Results for crystals of space group Pm-3m: minimum optical phonon frequency, maximum atomic spin moment and maximum zone-centre phonon frequency without LO shift

Listed are 18 crystals of space group Pm-3m with their minimum optical phonon frequency, maximum atomic spin moment and maximum zone-centre phonon frequency without LO shift, as calculated by PBEsol in VASP 6.6.1.

```
crystal  min. optical phonon at Γ (cm⁻¹)  max. spin moment of an atom (μB)  max. phonon at Γ, no LO shift (cm⁻¹)
GaCo3N                             139.1                             0.797                                 622.4
TiCo3C                             119.8                             0.201                                 689.7
HfCr3N4                            133.8                             2.557                                 628.5
ErRh3C                             104.9                             2.671                                 384.2
CeB6                               177.3                             0.487                                1343.5
Mn3AlC                             211.5                             1.275                                 763.5
InFe3C                             156.8                             1.151                                 602.7
Co3PbN                             127.2                             0.948                                 478.1
Fe4N                               140.6                             2.945                                 628.8
CeIr3B                              46.0                             0.167                                 562.0
CdCo3O4                           −130.6                             2.579                                 563.7
GaFe3C                             154.9                             1.090                                 699.1
PrB6                               168.5                             2.008                                1323.1
HfCo3C                             141.7                             0.252                                 633.9
AlFe3C                             173.1                             1.026                                 713.4
Hf3VN4                             135.7                             1.486                                 559.7
GaFe3N                             155.2                             1.581                                 600.1
AlFe3Si                           −108.2                             1.730                                 642.7
```

Values of the maximum atomic spin moment range from 0.167 μB for CeIr3B to 2.945 μB for Fe4N. A clear connection between the maximum atomic spin moment and the maximum zone-centre phonon frequency without LO shift is not apparent in these data. Imaginary phonon frequencies are listed as negative numbers in the table. Their presence means that the structure is not stable in this form.